Calculated electron affinity, ionisation energy and minimum direct gap for films with (010) faces that contain oxygen

Calculations with LAK in VASP 6.6.1 gave the electron affinity, ionisation energy and minimum direct gap of 8 films with (010) faces that contain oxygen shown in the table. Input structures: relaxed with PBE.

```
crystal       crystal structure                    film  electron affinity (eV)  ionisation energy (eV)  minimum direct gap (eV)
ZrHfO4(010)              P2_1/m                   7.2 Å                    2.18                    6.33                     4.20
HfTiO4(010)              P2_1/m                   7.3 Å                    3.78                    7.79                     4.06
MgHf2O5(010)               Cmcm                  10.3 Å                    3.69                    7.55                     3.86
ZrTiO4(010)            P2_12_12                  10.3 Å                    3.78                    7.11                     3.33
MgV2O6(010)                C2/m                   3.5 Å                    4.96                    7.77                     2.83
SiGeO4(010)                Cmmm                  15.5 Å                    5.31                    8.07                     2.82
Ta2O5(010)                 Cmmm                  13.1 Å                    4.41                    5.93                     2.56
SnO2(010)                     –  12 Å, O at the surface                    6.20                    7.67                     1.59
```

Among the crystals listed, electron affinity is largest for SnO2(010) and smallest for ZrHfO4(010), with 6.20 eV and 2.18 eV respectively. In most cases, the larger the minimum direct gap, the smaller the electron affinity. HfTiO4(010) and MgHf2O5(010) do not follow this tendency. The minimum direct gap of HfTiO4(010) is larger (4.06 eV vs. 3.86 eV), yet its electron affinity is larger than that of MgHf2O5(010) (3.78 eV vs. 3.69 eV). The 3 crystals that contain hafnium have a mean electron affinity of 3.22 eV. For the others, the mean is 4.93 eV.